Using MACE at the MACE-MPA-0 level, we computed the bulk modulus, Young's modulus and density of 12 crystals that contain cobalt. The table collects these results.

| crystal | bulk modulus (GPa) | Young's modulus (GPa) | density (g/cm³) |
|---|---|---|---|
| CoNiSn4 (P4/mmm) | 80 | 88 | 8.11 |
| CoCu4 (C2/m) | 140 | 147 | 8.82 |
| Fe2CoNi (Pmm2) | 162 | 154 | 8.25 |
| MnCoNiPd (Pmm2) | 163 | 193 | 8.97 |
| CoNi2Cu (Pmm2) | 183 | 221 | 8.89 |
| TiAl2Co3 (Pmma) | 184 | 235 | 6.36 |
| Fe2CoNi2Pd2Pt (Pmmm) | 189 | 225 | 11.00 |
| TaCo2Ag (P4/mmm) | 209 | 216 | 12.36 |
| Sc4CoIr7 (C2/m) | 212 | 206 | 13.36 |
| Nb3Co8Mo (P-4m2) | 227 | 199 | 9.29 |
| Co2RhRu (R-3m) | 231 | 324 | 10.48 |
| Co3Ru2W (P3m1) | 244 | 260 | 12.03 |

Compare the density with the bulk modulus: where one is higher, the other is usually higher too. The tendency does not hold for CoCu4 and TiAl2Co3. The density of CoCu4 is higher, 8.82 g/cm³ against 6.36 g/cm³, but its bulk modulus, 140 GPa, is lower than that of TiAl2Co3, 184 GPa. No crystal in the table exceeds Sc4CoIr7 in density (13.36 g/cm³), and none falls below TiAl2Co3 (6.36 g/cm³).